The following table gives the calculated ionisation energy, electron affinity and minimum direct gap for each of 6 films with (110) faces. All values were obtained with PBE+D3 in GPAW 26.7.0. All structures entered the calculations in the form obtained from an earlier relaxation with r2SCAN.

| crystal | crystal structure | film | ionisation energy (eV) | electron affinity (eV) | minimum direct gap (eV) |
|---|---|---|---|---|---|
| MgSnAs2(110) | I-42d | 6.5 Å | 5.08 | 4.568 | 0.6 |
| AgGaS2(110) | I-42d | 8.2 Å | 5.96 | 4.219 | 1.8 |
| InAs(110) | zinc blende | 12.9 Å | 4.75 | 4.117 | 0.6 |
| SiO2(110) | rutile | 8.9 Å | 7.58 | 4.005 | 3.6 |
| SiGeO4(110) | C222_1 | 14.9 Å | 8.18 | 3.872 | 4.4 |
| AlN(110) | zinc blende | 6.2 Å | 5.68 | 3.148 | 2.7 |

A general tendency may be observed here: the higher the ionisation energy, the larger, as a rule, the minimum direct gap. One exception is AgGaS2(110). Its ionisation energy of 5.96 eV exceeds the 5.68 eV of AlN(110), while its minimum direct gap, at 1.8 eV, is smaller than that of AlN(110), at 2.7 eV.